Change in volume per atom and distance to the site's neighbours across point defects in crystals that contain indium

The table lists change in volume per atom and distance to the site's neighbours for 17 point defects in crystals that contain indium. All values were calculated with PET-MAD-S 1.6+D3(BJ) in UPET 0.3.1.

```
crystal     crystal structure                      defect  change in volume (%)  mean distance to neighbours (Å)
Ga3InN4                  P3m1                       25% O                  4.37                             2.15
InN               zinc blende   C-doped, cell of 32 atoms                  0.59                             2.15
Sc2InN3                  Immm                      25% Zr                  1.99                             2.25
InBP2                   P-4m2  Zn-doped, cell of 32 atoms                 -2.09                             2.34
InAgSe2                 I-42d                    12.5% Ge                 -1.14                             2.41
GaInP2                    R3m  Si-doped, cell of 28 atoms                  0.58                             2.43
GaInSe2                   R3m   P-doped, cell of 28 atoms                 -0.80                             2.49
AlIn3P4                 P-43m  Hg-doped, cell of 32 atoms                  1.24                             2.53
InTe                      R3m   P-doped, cell of 28 atoms                 -2.15                             2.54
GaInCu2Se4                I-4  Cd-doped, cell of 32 atoms                  1.25                             2.60
In2S3                    R-3c                      25% Cd                  0.80                             2.66
GaIn3Se4                   Pm                    16.7% Sn                  0.39                             2.67
In2SeS                    R3m                      25% Cl                 -0.10                             2.67
AlIn5As6                   Cm                    8.33% Sn                  2.11                             2.70
InAlSb2                  P3m1  Se-doped, cell of 36 atoms                 -0.65                             2.75
LiIn2AgTe4                I-4  Cd-doped, cell of 32 atoms                  1.41                             2.83
InSiTe3                 P-31m  Cd-doped, cell of 30 atoms                 -0.48                             3.02
```

Split the table in two. The 3 crystals that contain nitrogen have a mean distance to the site's neighbours of 2.18 Å. The rest have a mean of 2.62 Å. There is no clear link between change in volume per atom and distance to the site's neighbours in these data.